The following table gives the calculated band gaps of 15 crystals that contain tellurium. The calculations were carried out with HSE06 in VASP 6.6.1. The mean atomic mass given in the table is not a result of the calculations but follows directly from the formula. Not all of the crystals considered here are necessarily accessible in practice. Calculations of this kind do not decide that question, and some of the crystals exist only on paper.

```json
[
  {"crystal": "SrGeTeO6 (P312)", "band gap (eV)": 5.239, "mean atomic mass (u)": 43},
  {"crystal": "In6Te2SeS12 (I4/m)", "band gap (eV)": 2.432, "mean atomic mass (u)": 67},
  {"crystal": "Zn2BeTeSe2 (P3m1)", "band gap (eV)": 2.318, "mean atomic mass (u)": 71},
  {"crystal": "KLiZnTe2 (I-4m2)", "band gap (eV)": 2.360, "mean atomic mass (u)": 73},
  {"crystal": "Ga2TeSe2 (I4_1md)", "band gap (eV)": 2.659, "mean atomic mass (u)": 85},
  {"crystal": "SrCa2Te3 (C2/c)", "band gap (eV)": 2.378, "mean atomic mass (u)": 92},
  {"crystal": "ZnTe (R3m)", "band gap (eV)": 2.169, "mean atomic mass (u)": 96},
  {"crystal": "AlCdSbTe (R3m)", "band gap (eV)": 1.697, "mean atomic mass (u)": 97},
  {"crystal": "GaCdSbTe (R3m)", "band gap (eV)": 0.606, "mean atomic mass (u)": 108},
  {"crystal": "YTe (rock salt)", "band gap (eV)": 0.000, "mean atomic mass (u)": 108},
  {"crystal": "ZnCd4Te4Se (I-4m2)", "band gap (eV)": 1.469, "mean atomic mass (u)": 110},
  {"crystal": "AlAgHg2Te4 (I-42m)", "band gap (eV)": 0.948, "mean atomic mass (u)": 131},
  {"crystal": "GePb3Te4 (R3m)", "band gap (eV)": 1.172, "mean atomic mass (u)": 151},
  {"crystal": "SnPb5Te6 (C2/m)", "band gap (eV)": 0.909, "mean atomic mass (u)": 160},
  {"crystal": "HgTe (NiAs type)", "band gap (eV)": 0.000, "mean atomic mass (u)": 164}
]
```

Crystals with a larger band gap tend to have a lower mean atomic mass. An exception is provided by GePb3Te4 and YTe. The band gap is larger for GePb3Te4, at 1.172 eV compared with 0.000 eV, yet the mean atomic mass of GePb3Te4 is higher, at 151 u compared with 108 u.